### Computed elastic constant C12 and elastic constant C44 for a set of crystals of the Cu3Au type

This section reports the elastic constant C12 and elastic constant C44 of 10 crystals of the Cu3Au type. The values were calculated with SevenNet, using SevenNet-l3i5.

```
crystal  C12 (GPa)  C44 (GPa)
CaPb3        32.25       9.69
ScGa3        52.99      18.23
CuAu3       123.81      27.68
HfCo3       161.54      51.63
MnCu3       116.26      62.29
Zn3Mo       126.64      70.65
TiCo3       130.25      74.41
Pd3Pt       168.67      86.39
Ni3Si       174.20     103.77
Co3Pt       164.16     137.18
```

The lowest elastic constant C44 was calculated for CaPb3, 9.69 GPa, whereas Co3Pt reaches the highest elastic constant C44 in the set, 137.18 GPa. When the crystals are compared in pairs, the one with the higher elastic constant C44 usually also has the higher elastic constant C12. A counterexample is Zn3Mo, whose elastic constant C44 (70.65 GPa) is higher than that of HfCo3 (51.63 GPa) but whose elastic constant C12 (126.64 GPa) is lower than the value for HfCo3 (161.54 GPa).